### Calculated maximum atomic spin moment and gap between filled and empty levels, point defects in crystals that contain germanium

The following table holds maximum atomic spin moment and gap between filled and empty levels of 7 point defects in crystals that contain germanium, as computed with PBE+D3(BJ) in VASP. Before these calculations, another method, PBE, relaxes the crystal structures.

| crystal | crystal structure | defect | max. spin moment of an atom (μB) | gap between filled and empty levels (eV) |
|---|---|---|---|---|
| Si5GeN8 | Pm | N vacancy (site 1 of 8), cell of 27 atoms | 0.21 | 0.16 |
| Ge3N4 | I-43d | N interstitial, cell of 29 atoms | 0.30 | 0.18 |
| Ge2SiN4 | P2_1/m | C-doped, cell of 28 atoms | 0.37 | 0.47 |
| ZnCdGeSnO6 | R3 | Ge vacancy, cell of 39 atoms | 0.45 | 0.00 |
| SiGeO4 | C2 | 6.25% N | 0.53 | 1.12 |
| La3CuGeSe7 | P6_3 | Ge-on-Se antisite (site 1 of 3), cell of 24 atoms | 0.53 | 0.28 |
| GeO2 | P4_2/mnm | F interstitial, cell of 25 atoms | 0.54 | 1.18 |

The gap between filled and empty levels and the maximum atomic spin moment tend to rise together here: a larger gap between filled and empty levels usually comes with a larger maximum atomic spin moment. The N interstitial in Ge3N4 and the Ge vacancy in ZnCdGeSnO6 do not fit the tendency. With the larger gap between filled and empty levels (0.18 eV against 0.00 eV), the N interstitial in Ge3N4 still has the smaller maximum atomic spin moment (0.30 μB against 0.45 μB). Among these crystals, the F interstitial in GeO2 shows the largest gap between filled and empty levels (1.18 eV), while the Ge vacancy in ZnCdGeSnO6 shows the smallest (0.00 eV). The 3 crystals that contain oxygen have a mean gap between filled and empty levels of 0.77 eV. The others average 0.27 eV.